**Calculated minimum direct gap, effective hole mass and Young's modulus of crystals with the zinc-blende structure**

For 15 crystals with the zinc-blende structure, the minimum direct gap, effective hole mass and Young's modulus were computed with PBE using Quantum ESPRESSO, and the results are given in the table. As a quantity determined by the formula, the mean atomic mass is not among the calculated results.

| crystal | mean atomic mass (u) | minimum direct gap (eV) | hole mass (mₑ) | Young's modulus (GPa) |
|---|---|---|---|---|
| TlCl | 120 | 3.34 | 1.741 | 2 |
| CuI | 95 | 1.10 | 0.409 | 40 |
| MgTe | 76 | 2.33 | 0.417 | 33 |
| ZnSe | 72 | 1.14 | 0.217 | 70 |
| BeTe | 68 | 3.65 | 0.284 | 99 |
| BSb | 66 | 2.52 | 0.205 | 197 |
| CuCl | 49 | 0.52 | 0.786 | 29 |
| BeSe | 44 | 4.25 | 0.361 | 130 |
| BAs | 43 | 3.27 | 0.232 | 285 |
| GaN | 42 | 1.57 | 0.336 | 255 |
| BP | 21 | 3.40 | 0.282 | 365 |
| BeS | 21 | 5.61 | 0.468 | 161 |
| AlN | 20 | 4.00 | 0.645 | 300 |
| SiC | 20 | 4.54 | 0.492 | 433 |
| BN | 12 | 8.79 | 0.523 | 858 |

At 858 GPa, BN has the highest Young's modulus in the table, and TlCl, at 2 GPa, has the lowest. A higher Young's modulus tends to go with a lower mean atomic mass, although the relation is not strict. Against this tendency, the mean atomic mass of ZnSe is higher than that of CuCl, 72 u as opposed to 49 u, even though ZnSe has the higher Young's modulus of the two (70 GPa as opposed to 29 GPa). In the case of BAs and BeS, too, the expected relation does not hold. The Young's modulus of BAs is higher (285 GPa versus 161 GPa for BeS), but the mean atomic mass of BAs is higher (43 u versus 21 u).